Below are calculated values of the band gaps for 7 crystals of space group P6_222. The method throughout was HSE03, run in VASP. The geometries used here come from an earlier relaxation with r2SCAN. No calculation was needed for the mean atomic mass, which is fixed by the formula.

| crystal | mean atomic mass (u) | band gap (eV) |
|---|---|---|
| CO2 | 14.7 | 8.24 |
| TiO2 | 26.6 | 4.75 |
| GeO2 | 34.9 | 4.95 |
| GeS2 | 45.6 | 1.79 |
| MoSi2 | 50.7 | 0.41 |
| GeSe2 | 76.9 | 0.70 |
| WSn2 | 140.4 | 0.34 |

Mean atomic mass and band gap broadly run against each other here: a higher mean atomic mass usually comes with a smaller band gap. It does not hold for GeO2 against TiO2: mean atomic mass 34.9 u against 26.6 u, but band gap 4.95 eV against 4.75 eV, so the band gap of GeO2 is larger. With just one element replaced by the next in its group, the band gap goes down step by step: GeO2 4.95 eV, GeS2 1.79 eV, GeSe2 0.70 eV.